**Films that contain yttrium: ionisation energy, electron affinity, minimum direct gap and surface energy**

Listed below are the ionisation energy, electron affinity, minimum direct gap and surface energy of 8 films that contain yttrium. All values were obtained from PBEsol calculations in VASP 6.6.1.

```
crystal          crystal structure   film  ionisation energy (eV)  electron affinity (eV)  minimum direct gap (eV)  surface energy (J/m²)
YScO3(11-20)                   R3c  8.3 Å                   5.940                   2.313                      3.6                    1.3
NaYSO(11-20)                  P3m1  8.5 Å                   4.838                   2.035                      3.0                    0.4
Y2ScAlO6(11-20)              P-6m2  5.3 Å                   4.872                   1.910                      3.0                    1.3
Y2HfO5(001)                   Cmcm  5.4 Å                   4.026                   1.460                      2.8                    1.4
YScN2(010)                    C2/m  6.6 Å                   3.055                   2.177                      1.1                    2.3
YSc4N5(100)                   I4/m  7.2 Å                   3.530                   2.946                      1.0                    1.7
Y2ScGaN4(010)                   Cm  8.1 Å                   3.450                   2.840                      0.6                    2.2
YAl2InN4(11-20)                R3m  6.3 Å                   4.290                   3.766                      0.5                    1.7
```

With 3.6 eV, the minimum direct gap of YScO3(11-20) is the largest in the set. With 0.5 eV, that of YAl2InN4(11-20) is the smallest. With some exceptions, the crystals with a higher surface energy are those with a smaller minimum direct gap. Compared with YAl2InN4(11-20), YScN2(010) has a higher surface energy (2.3 J/m² against 1.7 J/m²) and nevertheless a larger minimum direct gap (1.1 eV against 0.5 eV). For the 4 crystals that contain oxygen, the mean minimum direct gap is 3.1 eV. For the remaining crystals it is 0.8 eV.